## Results for point defects in crystals that contain oxygen: change in volume per atom, gap between filled and empty levels and distance to the site's neighbours

Here are 8 point defects in crystals that contain oxygen with their change in volume per atom, gap between filled and empty levels and distance to the site's neighbours, calculated with PBEsol using the unnamed plane-wave code.

| crystal | crystal structure | defect | change in volume (%) | gap between filled and empty levels (eV) | mean distance to neighbours (Å) |
|---|---|---|---|---|---|
| Ca2SiO4 | I4/mmm | 2.78% Se | 4.641 | 3.7 | 2.2042 |
| Li2AlGaO4 | C222_1 | Ag-doped, cell of 32 atoms | 3.423 | 2.4 | 2.2878 |
| Bi2SeO2 | I4/mmm | C-doped, cell of 25 atoms | 3.295 | 0.4 | 3.6086 |
| La2O3 | C2/m | N-doped, −4.5% biaxial strain in the (11-20) plane, cell of 25 atoms | 0.727 | 0.2 | 2.8604 |
| Mg3Zn2O5 | R-3m | 20% F | 24.922 | 0.0 | 2.3896 |
| NbInO4 | P2/c | Zn-doped, cell of 24 atoms | −1.493 | 0.0 | 2.1173 |
| RbCOF3 | P2_1/c | 12.5% Ca | 4.694 | 0.0 | 3.0277 |
| SnO2 | rutile | 3.12% P | 3.023 | 0.0 | 2.3714 |

Between the gap between filled and empty levels and the distance to the site's neighbours there is no clear connection in these results.